The table lists the gap between filled and empty levels and maximum atomic spin moment of 13 point defects in crystals that contain chlorine, all calculated with HSE06@PBE in GPAW. Before these calculations, all structures were relaxed with a different method, PBE+D3(BJ).

\begin{tabular}{lrrrr}
\hline
crystal & crystal structure & defect & gap between filled and empty levels (eV) & max. spin moment of an atom (μB) \\
\hline
MgCl2 & CdI2 type & Cl vacancy, cell of 26 atoms & 1.550 & 0.0 \\
Pb2I3Cl & P3m1 & H interstitial, cell of 37 atoms & 0.470 & 0.1 \\
BiSCl & Pnma & Sb-doped, cell of 24 atoms & 0.491 & 0.2 \\
SbI3Cl8 & P-1 & 16.7\% Se & 0.708 & 0.2 \\
HfNCl & R-3m & C-doped, +1.6\% biaxial strain in the (0001) plane, cell of 24 atoms & 1.213 & 0.2 \\
AlClO & Pmmn & P-doped, cell of 24 atoms & 1.183 & 0.2 \\
Mg3Cl5F & P3m1 & Cl interstitial, cell of 37 atoms & 2.173 & 0.2 \\
HfCl4 & P2/c & Cl vacancy (2-fold site), cell of 29 atoms & 1.878 & 0.3 \\
NbSbI4Cl4 & Imm2 & I vacancy (1-fold site), cell of 29 atoms & 0.460 & 0.3 \\
ZrCl4 & P2/c & Cl vacancy (2-fold site), cell of 29 atoms & 1.155 & 0.3 \\
NbCl4 & C2/m & Te-doped, cell of 30 atoms & 1.039 & 0.3 \\
MgZnCl4 & C2/m & 25\% Ga & 1.039 & 0.3 \\
CdCl2 & R-3m & 25\% Sb & 1.419 & 0.3 \\
\hline
\end{tabular}

Across the table, the gap between filled and empty levels and the maximum atomic spin moment vary without a clear connection. The Cl interstitial in Mg3Cl5F reaches the largest gap between filled and empty levels in the table (2.173 eV), while the I vacancy in NbSbI4Cl4 has the smallest (0.460 eV).